### Table of maximum atomic spin moments for crystals that contain rhodium

Using SIESTA 5.4.2 with PBE, I obtained the maximum atomic spin moments of 10 crystals that contain rhodium, listed in the table below. Prior to these calculations, the crystal structures were relaxed with PBEsol. The mean atomic mass follows from the formula alone and is not a result of the calculations.

| crystal | mean atomic mass (u) | max. spin moment of an atom (μB) |
|---|---|---|
| Ni2Pt2RhRu (C2) | 118.6 | 0.5 |
| CrFeRh4Ge2 (R-3m) | 83.1 | 3.1 |
| CoRh (P3m1) | 80.9 | 1.9 |
| Co7Rh3Ru2 (P321) | 77.0 | 1.4 |
| Mn2GaRh (P4/mmm) | 70.6 | 3.3 |
| Mn2CoRh (Heusler) | 67.9 | 3.1 |
| Co3NiRh (Imm2) | 67.7 | 1.7 |
| Co4NiRh (P3m1) | 66.2 | 1.7 |
| Fe3Ni2Rh (P3m1) | 64.6 | 2.8 |
| CoCuRh4O8 (F-43m) | 47.3 | 2.5 |

In this table I see no clear relation between the maximum atomic spin moment and the mean atomic mass. The 4 crystals that contain nickel have a mean maximum atomic spin moment of 1.7 μB, compared with 2.5 μB for the others. In this set, the maximum atomic spin moment is largest for Mn2GaRh and smallest for Ni2Pt2RhRu.